On the phonon-limited resistivity at 300 K, electron–phonon coupling constant and Fermi velocity of crystals that contain hafnium

In this section we turn to 12 crystals that contain hafnium, whose phonon-limited resistivity at 300 K, electron–phonon coupling constant and Fermi velocity were calculated with r2SCAN using the unnamed code and are set out in the table below.

```
crystal   structure  resistivity from phonons at 300 K (μΩ cm)  electron–phonon coupling λ  mean Fermi velocity (×10⁵ m/s)
HfAl3    Cu3Au type                                        8.2                         0.4                           8.499
ZrHfSiB      P4/mmm                                       12.0                         0.4                           7.181
YHfN2          R-3m                                       12.3                         0.4                           9.099
HfN       rock salt                                       15.8                         1.0                          11.129
Hf2AlC         R-3m                                       17.3                         0.3                           6.052
HfB            Cmcm                                       17.4                         0.4                           5.141
Hf2GaC         R-3m                                       17.7                         0.3                           6.695
LaHfN2         R-3m                                       21.6                         0.6                           7.166
HfRu2Ge      P4/mmm                                       31.2                         0.4                           2.680
HfNbN          P3m1                                       33.5                         0.2                           4.053
Hf2C           R-3m                                       35.9                         0.7                           3.881
HfNbN2         Pmm2                                       37.9                         0.6                           3.347
```

The phonon-limited resistivity at 300 K and the Fermi velocity tend to run in opposite directions: where the phonon-limited resistivity at 300 K is higher, the Fermi velocity is mostly lower. The tendency does not hold everywhere. Compared with HfAl3, HfN has the higher phonon-limited resistivity at 300 K (15.8 μΩ cm against 8.2 μΩ cm) but a Fermi velocity that is higher, 11.129 ×10⁵ m/s against 8.499 ×10⁵ m/s. Among these crystals the Fermi velocity is highest for HfN, at 11.129 ×10⁵ m/s, and lowest for HfRu2Ge, at 2.680 ×10⁵ m/s.